# Comparison of band gap and mean nearest-neighbour distance across sheets that contain selenium

This page collects the band gap and mean nearest-neighbour distance of 11 sheets that contain selenium, as calculated with LDA in VASP.

| crystal | band gap (eV) | mean nearest-neighbour distance (Å) |
|---|---|---|
| WMo3Se4S4 | 1.69 | 2.42 |
| Mo2Se3S | 1.63 | 2.44 |
| NbReSe4 | 1.32 | 2.51 |
| Sb4Se3S3 | 0.98 | 2.60 |
| Pt2Sn2Se7S | 0.70 | 2.49 |
| HfPtSe10 | 0.00 | 2.52 |
| CdSiTe2Se | 0.00 | 2.73 |
| Ge2Sn2TeSe3S4 | 0.00 | 2.52 |
| ZrNbTe2Se2 | 0.00 | 2.66 |
| GeSe2 | 0.00 | 2.54 |
| TaNbPdSe6 | 0.00 | 2.50 |

CdSiTe2Se has the largest mean nearest-neighbour distance in the table, at 2.73 Å, while WMo3Se4S4 has the smallest mean nearest-neighbour distance, at 2.42 Å. The mean nearest-neighbour distance and the band gap run roughly against each other in this table, in that a larger mean nearest-neighbour distance usually comes with a smaller band gap. One exception is Sb4Se3S3 against TaNbPdSe6: Sb4Se3S3 has the larger mean nearest-neighbour distance (2.60 Å against 2.50 Å), yet its band gap is larger, at 0.98 eV compared with 0.00 eV. The mean nearest-neighbour distance of NbReSe4 and of HfPtSe10 is nearly identical, at 2.51 Å and 2.52 Å, yet the band gap is 1.32 eV for NbReSe4 and 0.00 eV for HfPtSe10.